# Comparing point defects in crystals that contain tungsten by density of states near the Fermi level and defect formation energy

The table below lists the density of states near the Fermi level and defect formation energy of 10 point defects in crystals that contain tungsten, all calculated with PBEsol in Quantum ESPRESSO.

| crystal | crystal structure | defect | DOS within 0.4 eV of the Fermi level (states/eV per atom) | defect formation energy (eV) |
|---|---|---|---|---|
| ZrWCS | P-6m2 | O interstitial, cell of 33 atoms | 0.4 | −0.89 |
| WB | Cmcm | B vacancy, cell of 27 atoms | 0.4 | −0.36 |
| W2Ge3 | I4/mmm | Ge-on-W antisite, cell of 25 atoms | 0.5 | 1.98 |
| WMo2Ge6 | C2/m | Mo-on-Ge antisite (next to 5 Ge and 5 Mo), cell of 27 atoms | 0.3 | 2.33 |
| Ti2W3CN4 | P3m1 | Ti vacancy (site 1 of 2), cell of 39 atoms | 0.3 | 3.02 |
| WN | WC type | B interstitial, cell of 37 atoms | 0.4 | 3.04 |
| W2Mo3 | C2/m | Mo vacancy (site 2 of 2), cell of 24 atoms | 0.6 | 3.21 |
| W3Mo | P2/m | Mo vacancy, cell of 31 atoms | 0.5 | 3.34 |
| ZrW2 | cubic Laves | Zr vacancy, cell of 23 atoms | 0.7 | 6.10 |
| WMo2C3 | P-6m2 | W vacancy, cell of 23 atoms | 0.3 | 6.33 |

Comparing density of states near the Fermi level and defect formation energy in this table, no clear relation between the two appears. Looking down the column, the W vacancy in WMo2C3 has the highest defect formation energy in the table (6.33 eV), while the O interstitial in ZrWCS has the lowest (−0.89 eV).

Keep in mind that the defects are neutral and that their energies are given for exchange of atoms with the pure elements.